The table below lists the minimum direct gaps of 13 crystals that contain bromine, calculated with G0W0@LDA in ABINIT 10.8.3. We did not relax the structures again. They had been relaxed earlier with PBE. Unlike the other columns, the mean atomic mass followed directly from the formula.

```
crystal,mean atomic mass (u),minimum direct gap (eV)
Mg2PBr (P3m1),39.87,2.837
K3BrCl2 (P-6m2),44.68,6.932
NaBr (rock salt),51.45,6.519
CaMgAsBr (Pmm2),54.80,2.027
KBr (rock salt),59.50,6.822
Rb3BrCl2 (P-6m2),67.87,6.802
RbBr (rock salt),82.69,6.687
Cs3BrCl2 (P-6m2),91.59,6.759
AgBr (rock salt),93.89,3.689
CsBr (rock salt),106.41,6.596
CsPbBr2Cl (P4/mmm),107.07,2.951
CsPbBr3 (cubic perovskite),115.96,2.796
CsTlIBr (P4/mmm),136.02,4.390
```

The minimum direct gap did not follow the mean atomic mass in any clear way here. The minimum direct gap ranged from 2.027 eV for CaMgAsBr to 6.932 eV for K3BrCl2.